## Volume per atom and density of states near the Fermi level in crystals that contain lead

For 15 crystals that contain lead, we calculated the volume per atom and density of states near the Fermi level with PBEsol, using Quantum ESPRESSO 7.5. The results are collected in the table that follows. Unlike the other columns, the mean atomic mass requires no calculation of the crystal. The formula alone fixes it.

```
crystal                    volume per atom (Å³)  DOS within 0.2 eV of the Fermi level (states/eV per atom)  mean atomic mass (u)
La6ZnPbC2 (P4/mmm)                       27.167                                                        0.9                   113
CaRuPbO4 (I4mm)                          13.006                                                        0.5                    59
Pd2Pb3 (P-3m1)                           23.072                                                        0.4                   167
LiPd2Pb (Heusler)                        16.237                                                        0.4                   107
MoPbO3 (cubic perovskite)                12.525                                                        0.4                    70
MnCo2Pb (Heusler)                        13.517                                                        0.4                    95
ZnPdPb2 (Pmm2)                           22.541                                                        0.4                   147
Au2PdPbO4 (I-4m2)                        13.861                                                        0.4                    96
GaAu4Pb (R3)                             19.415                                                        0.4                   177
PbTe (WC type)                           33.558                                                        0.3                   167
CaNb2PbO6 (Amm2)                         12.708                                                        0.3                    53
Li3Pb (Fm-3m)                            18.086                                                        0.3                    57
Pb2SbF (P4/mmm)                          26.854                                                        0.3                   139
GePbH8 (Amm2)                             9.667                                                        0.2                    29
SiPbH8 (Amm2)                             9.241                                                        0.1                    24
```

The mean atomic mass and the volume per atom are broadly linked, in that crystals with a higher mean atomic mass mostly show a larger volume per atom. One exception is GaAu4Pb. Its mean atomic mass of 177 u is higher than the 113 u of La6ZnPbC2, but its volume per atom, at 19.415 Å³, is smaller than that of La6ZnPbC2, at 27.167 Å³.

It is worth keeping in mind that such calculations cannot tell whether every one of these crystals can be produced. Some of them are known only from theory.